**Calculated work function and net spin moment per atom of films with (110) faces**

Calculations with PBEsol in VASP gave the work function and net spin moment per atom of 6 films with (110) faces. The table below shows the results. Before the calculations, all structures were relaxed with PBE.

\begin{tabular}{lrrrr}
\hline
crystal & crystal structure & film & work function (eV) & net moment per atom (μB) \\
\hline
Ni2AuIr(110) & Pmmm & 6.5 Å & 5.34 & 0.38 \\
FeRh(110) & CsCl type & 12.8 Å & 4.88 & 2.13 \\
BeFeNi2(110) & P4/mmm & 7.2 Å & 4.86 & 0.80 \\
Fe3Si(110) & Fm-3m & 5.9 Å & 4.86 & 1.55 \\
MnAl2Ni(110) & P4/mmm & 7.9 Å & 4.71 & 0.68 \\
FeNi(110) & P4/mmm & 10.7 Å & 4.67 & 1.67 \\
\hline
\end{tabular}

The work function does not follow the net spin moment per atom in any clear way here. The work function of Ni2AuIr(110) is 5.34 eV. This is the largest value in the table. The work function of FeNi(110) is the smallest, at 4.67 eV.